## Crystals of space group P3m1 that contain antimony: lattice parameter a and basal-plane thermal expansion coefficient at 300 K

Calculations with PET-OMAD-S in UPET give the lattice parameter a and basal-plane thermal expansion coefficient at 300 K of the 10 crystals of space group P3m1 that contain antimony listed here.

| crystal | a (Å) | basal-plane thermal expansion coefficient at 300 K (×10⁻⁶/K) |
|---|---|---|
| NaLi5Sb2 | 4.7089 | 24 |
| GaInSb2 | 4.4446 | 9 |
| In2SbP | 4.3575 | 5 |
| Al2GaSb3 | 4.3412 | 4 |
| AlInSbAs | 4.3197 | 6 |
| Al4Sb3As | 4.2545 | 7 |
| Al3Sb2P | 4.1821 | 2 |
| AlInSbP | 4.1748 | 6 |
| Ga4SbAs3 | 4.0667 | 4 |
| AlBSbP | 3.7464 | -7 |

The lattice parameter a generally follows the basal-plane thermal expansion coefficient at 300 K. A larger basal-plane thermal expansion coefficient at 300 K usually comes with a larger lattice parameter a, though not in every case. The trend does not hold everywhere. Compared with In2SbP, Al4Sb3As has a larger basal-plane thermal expansion coefficient at 300 K (7 ×10⁻⁶/K against 5 ×10⁻⁶/K), but its lattice parameter a is smaller (4.2545 Å against 4.3575 Å). Of the crystals listed, 4 contain phosphorus. Their mean basal-plane thermal expansion coefficient at 300 K is 2 ×10⁻⁶/K, while that of the others is 9 ×10⁻⁶/K. Some of the crystals considered here exist only on paper, and calculations like these do not show whether all of them can be made.